The transverse speed of sound, shear modulus and mean nearest-neighbour distance of 12 crystals of three elements were obtained from revPBE calculations performed with GPAW and are collected in the table. The mean atomic mass is not a result of the calculations but follows directly from the chemical formula.

| crystal | transverse speed of sound (km/s) | shear modulus (GPa) | mean nearest-neighbour distance (Å) | mean atomic mass (u) |
|---|---|---|---|---|
| YPtBi (half-Heusler) | 1.94 | 39 | 2.9344 | 164 |
| CsPbI3 (cubic perovskite) | 1.18 | 6 | 3.5308 | 144 |
| RbPbI3 (cubic perovskite) | 1.19 | 6 | 3.5149 | 135 |
| YNiBi (half-Heusler) | 2.35 | 47 | 2.8260 | 119 |
| InAlSb2 (P-4m2) | 2.24 | 24 | 2.7631 | 96 |
| Al2SbAs (P3m1) | 2.90 | 32 | 2.5590 | 63 |
| Al2SbAs (P-4m2) | 2.95 | 33 | 2.5735 | 63 |
| GaAlAs2 (P3m1) | 3.01 | 38 | 2.5026 | 62 |
| Mg4GeSn (P4/mmm) | 3.06 | 30 | 2.8605 | 48 |
| GaAlP2 (P3m1) | 3.89 | 46 | 2.4025 | 40 |
| GaBP2 (P3m1) | 4.53 | 73 | 2.1071 | 36 |
| GaAlN2 (P-4m2) | 4.85 | 105 | 1.9413 | 31 |

A tendency is observed for the mean nearest-neighbour distance to be smaller where the shear modulus is higher. YPtBi goes against this: its shear modulus is higher than that of InAlSb2 (39 GPa against 24 GPa), yet its mean nearest-neighbour distance is larger (2.9344 Å against 2.7631 Å).